The table lists the calculated volume per atom, minimum direct gap and density of 14 crystals that contain tin, obtained with PBE in VASP.

```
crystal        structure  volume per atom (Å³)  minimum direct gap (eV)  density (g/cm³)
TiNiSn      half-Heusler                17.542                    1.169             7.11
MgSnO3               R32                11.668                    2.276             5.44
SnO2            P4_2/mnm                12.617                    0.632             6.61
CdSnO3              Pnma                12.681                    0.656             7.31
Si3SnO8             Fmm2                20.333                    3.357             2.25
SrSnO3            P4/mbm                13.796                    1.905             6.12
HfTi2Sn3O9          P4mm                13.985                    1.986             6.13
HfSnC2              P3m1                16.199                    1.193             8.23
Si5Ge6Sn           P-4m2                23.087                    0.324             4.17
GeSnO4                Cc                22.684                    2.668             3.12
AlGaSnO5            P2/m                11.700                    2.060             5.24
Ce3SnO8           P4/mmm                13.121                    1.355             7.03
Ba2SrSn3O9         P-3m1                14.431                    0.755             6.62
Mg2SiSn2O8          C2/m                11.739                    2.443             4.81
```

The volume per atom is largest for Si5Ge6Sn (23.087 Å³) and smallest for MgSnO3 (11.668 Å³). The volume per atom and the density show no clear relation in this table. Density is the mean atomic mass divided by the volume per atom. With mass in u and volume in Å³, multiplying by 1.6605 gives g/cm³. Crystals that contain oxygen (11 in the table) average 14.432 Å³ in volume per atom, the others 18.943 Å³.